Calculated Fermi velocities of crystals of two elements

The following table collects Fermi velocities for 7 crystals of two elements. These are calculated values, obtained with r2SCAN+D4 using VASP 6.6.1. Before these calculations, the structures had been relaxed with another method, PBEsol. The column with the mean atomic mass is not calculated. Its values follow from the formula of each crystal.

```
crystal,mean Fermi velocity (×10⁵ m/s),mean atomic mass (u)
CeS (rock salt),1.5,86
EuTe (rock salt),1.7,140
AuBr (Cmcm),3.4,138
CaN2 (I4/mmm),5.7,23
LaHg2 (P6/mmm),5.8,180
InSb (Immm),13.3,118
ZnAl2 (CdI2 type),13.6,40
```

The Fermi velocity ranges from 1.5 ×10⁵ m/s for CeS to 13.6 ×10⁵ m/s for ZnAl2. In this table the mean atomic mass and the Fermi velocity show no clear relation to each other.